Calculated values of outward shift of the neighbours and maximum shift of a host atom for point defects in crystals that contain carbon

This brief records the outward shift of the neighbours and maximum shift of a host atom calculated for 11 point defects in crystals that contain carbon. All values came from PET-OMat-S calculations run in UPET 0.3.1.

```json
[
  {"crystal": "Si5GeC2", "crystal structure": "Pmm2", "defect": "Si vacancy (site 5 of 5), cell of 31 atoms", "mean outward shift of neighbours (Å)": 0.322, "max. shift of a host atom (Å)": 0.359},
  {"crystal": "Ge2Sn3C", "crystal structure": "P3m1", "defect": "Ge-on-C antisite, cell of 24 atoms", "mean outward shift of neighbours (Å)": 0.287, "max. shift of a host atom (Å)": 0.338},
  {"crystal": "Ga2CS", "crystal structure": "R3m", "defect": "Ga vacancy (3-fold site), cell of 27 atoms", "mean outward shift of neighbours (Å)": 0.268, "max. shift of a host atom (Å)": 0.268},
  {"crystal": "Si4SnC5", "crystal structure": "I-4m2", "defect": "Si-on-C antisite (site 1 of 3), cell of 50 atoms", "mean outward shift of neighbours (Å)": 0.257, "max. shift of a host atom (Å)": 0.257},
  {"crystal": "HfC", "crystal structure": "I4/mmm", "defect": "Hf vacancy, +1% biaxial strain in the (001) plane, cell of 31 atoms", "mean outward shift of neighbours (Å)": 0.115, "max. shift of a host atom (Å)": 0.116},
  {"crystal": "ZrHfCN", "crystal structure": "R3m", "defect": "Zr vacancy, cell of 27 atoms", "mean outward shift of neighbours (Å)": 0.102, "max. shift of a host atom (Å)": 0.119},
  {"crystal": "HfTiCN", "crystal structure": "R3m", "defect": "Hf vacancy, cell of 27 atoms", "mean outward shift of neighbours (Å)": 0.080, "max. shift of a host atom (Å)": 0.097},
  {"crystal": "YB2C2", "crystal structure": "P4/mbm", "defect": "C vacancy, cell of 39 atoms", "mean outward shift of neighbours (Å)": 0.058, "max. shift of a host atom (Å)": 0.503},
  {"crystal": "Hf2Ta3C5", "crystal structure": "C2/m", "defect": "Hf vacancy, cell of 29 atoms", "mean outward shift of neighbours (Å)": 0.045, "max. shift of a host atom (Å)": 0.084},
  {"crystal": "YbC6", "crystal structure": "P6_3/mmc", "defect": "Yb vacancy, cell of 55 atoms", "mean outward shift of neighbours (Å)": 0.030, "max. shift of a host atom (Å)": 0.094},
  {"crystal": "TaW2C3", "crystal structure": "P-6m2", "defect": "Ta-on-W antisite, cell of 24 atoms", "mean outward shift of neighbours (Å)": 0.030, "max. shift of a host atom (Å)": 0.037}
]
```

Where the outward shift of the neighbours was larger, the maximum shift of a host atom was usually larger too. The Si-on-C antisite in Si4SnC5 (outward shift of the neighbours 0.257 Å, maximum shift of a host atom 0.257 Å) and the C vacancy in YB2C2 (outward shift of the neighbours 0.058 Å, maximum shift of a host atom 0.503 Å) did not fit: the crystal with the larger outward shift of the neighbours had the smaller maximum shift of a host atom.